A look at layer spacing, energy above the bulk and work function across sheets that contain selenium

Below you'll find the layer spacing, energy above the bulk and work function of 9 sheets that contain selenium. Everything was calculated in CP2K at the LDA level.

| crystal | form | layer spacing (Å) | energy above the bulk (J/m²) | work function (eV) |
|---|---|---|---|---|
| CuSe | 4 layers | 6.39 | 0.309 | 4.985 |
| Bi3Se4 | 2 layers | 12.18 | 0.295 | 4.760 |
| NiSe | 2 layers | 5.15 | 0.605 | 4.753 |
| CoMoSe2S2 | 2 layers | 5.83 | 0.398 | 4.838 |
| TiSe2 | 4 layers | 5.89 | 0.326 | 5.469 |
| ZrTiSe4 | 3 layers | 5.94 | 0.278 | 5.535 |
| Sc2Te2Se | 2 layers | 9.66 | 0.272 | 5.394 |
| MoSe2 | 3 layers | 6.36 | 0.235 | 5.176 |
| MnPSe3 | 2 layers | 6.40 | 0.186 | 4.835 |

Of all the crystals listed, NiSe comes out with the highest energy above the bulk, 0.605 J/m², while MnPSe3 has the lowest, 0.186 J/m². Energy above the bulk and layer spacing mostly pull in opposite directions in this table. It doesn't hold for Bi3Se4 compared with MoSe2. Its energy above the bulk is higher (0.295 J/m² against 0.235 J/m²), yet its layer spacing, at 12.18 Å, is larger than that of MoSe2, at 6.36 Å. Compare CuSe with ZrTiSe4 as well: CuSe has a higher energy above the bulk, 0.309 J/m² against 0.278 J/m², and still its layer spacing of 6.39 Å is larger than the 5.94 Å we get for ZrTiSe4.